We calculated the work function, mean nearest-neighbour distance, density of states near the Fermi level and energy above the bulk of 6 sheets that contain tantalum. The method was r2SCAN+rVV10, and the program was the unnamed code. The results are in the table.

```
crystal           form  work function (eV)  mean nearest-neighbour distance (Å)  DOS within 0.2 eV of the Fermi level (states/eV per atom)  energy above the bulk (J/m²)
TaSnSe4   single layer                5.39                                 2.62                                                       0.40                          0.31
Ti2TaSe6      2 layers                5.19                                 2.55                                                       0.41                          0.37
TaMoSe4       3 layers                5.68                                 2.55                                                       0.52                          0.43
TaFeSe4   single layer                5.02                                 2.44                                                       0.24                          0.34
TaWS4         2 layers                6.04                                 2.42                                                       0.35                          0.40
TaWMoS6   single layer                5.92                                 2.41                                                       0.28                          0.39
```

We saw a tendency in the table. Where the work function was larger, the energy above the bulk was mostly higher too. Compare TaSnSe4 with Ti2TaSe6. The work function of TaSnSe4 was 5.39 eV, that of Ti2TaSe6 was 5.19 eV. The energy above the bulk came to 0.31 J/m² and 0.37 J/m². So the energy above the bulk of TaSnSe4 was lower, against the tendency. The largest work function belonged to TaWS4. It came to 6.04 eV. The smallest belonged to TaFeSe4, at 5.02 eV.